# Maximum shift of a host atom and outward shift of the neighbours in molybdenum vacancies, calculated values

The table lists the maximum shift of a host atom and outward shift of the neighbours of 8 molybdenum vacancies, calculated with r2SCAN+D3(BJ) in VASP.

\begin{tabular}{lrrrr}
\hline
crystal & crystal structure & defect & max. shift of a host atom (Å) & mean outward shift of neighbours (Å) \\
\hline
WMoSeS3 & P3m1 & Mo vacancy (next to 6 S), cell of 35 atoms & 0.149 & 0.082 \\
Mo3SnS8 & P-6m2 & Mo vacancy (site 2 of 2), cell of 35 atoms & 0.335 & 0.057 \\
NbMoTeSe3 & P3m1 & Mo vacancy, cell of 23 atoms & 0.094 & 0.040 \\
Mo4Se7S & P3m1 & Mo vacancy (site 3 of 4), cell of 35 atoms & 0.025 & 0.000 \\
W2Mo2Se7S & P3m1 & Mo vacancy (next to 6 Se), cell of 35 atoms & 0.021 & 0.000 \\
ReMo3S8 & Pmm2 & Mo vacancy (site 3 of 3), cell of 23 atoms & 0.067 & -0.002 \\
W2Mo2TeS7 & P3m1 & Mo vacancy (next to 3 S and 3 Te), cell of 35 atoms & 0.209 & -0.010 \\
Mo2TeS3 & P3m1 & Mo vacancy (next to 3 S and 3 Te), cell of 23 atoms & 0.175 & -0.045 \\
\hline
\end{tabular}

Of the crystals listed, the Mo vacancy in WMoSeS3 has the largest outward shift of the neighbours, at 0.082 Å, and the Mo vacancy in Mo2TeS3 the smallest, at −0.045 Å. No clear link between the outward shift of the neighbours and the maximum shift of a host atom appears in these data.